**Computed lattice parameter a and net spin moment per atom for crystals of the CsCl type**

Below are the lattice parameter a and net spin moment per atom for 14 crystals of the CsCl type. I computed every value with PBEsol in VASP.

```
crystal	a (Å)	net moment per atom (μB)
FeRh	2.9642	2.105
RuMo	3.0767	0.119
MnPb	3.4572	1.908
LiMn	3.0252	1.814
RuRe	3.0538	0.148
CrNi	2.8374	1.280
MnIr	2.9989	1.959
FePd	2.9986	1.688
CoPb	3.2440	0.484
ZrCu	3.2270	0.000
CoOs	2.8982	0.702
CoMo	2.9608	0.902
ErMg	3.7930	1.160
VCo	2.8565	0.909
```

I find no clear relation between the net spin moment per atom and the lattice parameter a in this table. I get the smallest lattice parameter a for CrNi (2.8374 Å) and the largest lattice parameter a for ErMg (3.7930 Å).